### Computed linear thermal expansion coefficient at 300 K, lattice parameter c, entropy at 298 K and elastic constant C13 of crystals of space group I-4m2 that contain tellurium

The calculations covered 8 crystals of space group I-4m2 that contain tellurium. They were done in UPET 0.3.1 with PET-OMAD-S. The table records the linear thermal expansion coefficient at 300 K, lattice parameter c, entropy at 298 K and elastic constant C13 for each.

<table>
<tr><th>crystal</th><th>linear thermal expansion at 300 K (×10⁻⁶/K)</th><th>c (Å)</th><th>entropy at 298 K (J/(K·mol of atoms))</th><th>C13 (GPa)</th></tr>
<tr><td>BeCd2Te2S</td><td>6.9</td><td>18.3648</td><td>37.0</td><td>43.32</td></tr>
<tr><td>Zn3Te2S</td><td>10.0</td><td>17.4707</td><td>37.4</td><td>42.93</td></tr>
<tr><td>Cd3Te2S</td><td>4.1</td><td>18.7751</td><td>44.2</td><td>38.87</td></tr>
<tr><td>MgCd2Te3</td><td>6.4</td><td>19.3840</td><td>45.0</td><td>33.54</td></tr>
<tr><td>Mg2ZnTe3</td><td>6.1</td><td>19.1050</td><td>39.8</td><td>32.67</td></tr>
<tr><td>MgCd2Te2S</td><td>3.3</td><td>18.7885</td><td>41.5</td><td>37.77</td></tr>
<tr><td>MgZn2Te3</td><td>9.3</td><td>18.7358</td><td>40.4</td><td>35.77</td></tr>
<tr><td>ZnCd2Te3</td><td>4.9</td><td>19.1914</td><td>45.2</td><td>36.14</td></tr>
</table>

The entropy at 298 K was highest for ZnCd2Te3 (45.2 J/(K·mol of atoms)) and lowest for BeCd2Te2S (37.0 J/(K·mol of atoms)). A higher entropy at 298 K generally went with a larger lattice parameter c. This was a tendency, not a strict rule. An exception appeared with Cd3Te2S. Its entropy at 298 K of 44.2 J/(K·mol of atoms) exceeded the 39.8 J/(K·mol of atoms) of Mg2ZnTe3. Its lattice parameter c of 18.7751 Å was nonetheless smaller than that of Mg2ZnTe3, which was 19.1050 Å.